## Calculated band gaps of crystals of space group Pmm2 that contain oxygen

For 6 crystals of space group Pmm2 that contain oxygen, the band gaps were calculated with PBEsol, using SIESTA. The table collects the results. All calculations start from structures that had been relaxed with PBE. Mean atomic masses are given by the formula of each crystal and are not results of the calculations.

```
crystal	band gap (eV)	mean atomic mass (u)
HfSnPb2O6	1.976	80.8
ZrSnPb2O6	1.944	72.0
TiSnPb2O6	1.660	67.7
SrZr2PbO6	3.215	57.3
Sr2ZrRuO6	0.000	46.4
Sr2ZrTiO6	2.456	41.0
```

Of all entries, SrZr2PbO6 shows the largest band gap and Sr2ZrRuO6 the smallest band gap. For these crystals, the band gap and the mean atomic mass appear unrelated. Changing one element down its group gives the series TiSnPb2O6 1.660 eV, ZrSnPb2O6 1.944 eV, HfSnPb2O6 1.976 eV, in which the band gap rises at each step.